The density and band gap given below for 17 crystals of space group C2 were obtained from PBE calculations performed with SIESTA.

\begin{tabular}{lrr}
\hline
crystal & density (g/cm³) & band gap (eV) \\
\hline
HfTi & 9.41 & 0.000 \\
Ta3NbP4 & 9.89 & 0.000 \\
Ga4In4Sb3As3P2 & 5.07 & 0.000 \\
In3As2P & 5.04 & 0.000 \\
TaAlAs & 9.43 & 0.000 \\
In4SeS5 & 4.82 & 0.000 \\
Si3C & 2.60 & 0.000 \\
Ti7CrCN3 & 4.85 & 0.000 \\
Al2GaIn2As5 & 4.61 & 0.504 \\
Zn2SnO3 & 5.63 & 0.550 \\
Cu4SiCS6 & 3.67 & 0.785 \\
LaTa2AlS8 & 4.64 & 0.899 \\
TiSi2O6 & 2.59 & 4.259 \\
SiCO4 & 2.18 & 4.527 \\
Zr2HfO6 & 3.33 & 4.615 \\
HfSi2O6 & 3.97 & 5.175 \\
ZrSi2O6 & 2.90 & 5.267 \\
\hline
\end{tabular}

On the whole, the band gap tends to be smaller where the density is higher. The trend does not hold for LaTa2AlS8 and Si3C. The density is higher for LaTa2AlS8 (4.64 g/cm³) than for Si3C (2.60 g/cm³), but the band gap of LaTa2AlS8, 0.899 eV, is larger than the 0.000 eV of Si3C. The values of density span the interval between 2.18 g/cm³, for SiCO4, and 9.89 g/cm³, for Ta3NbP4.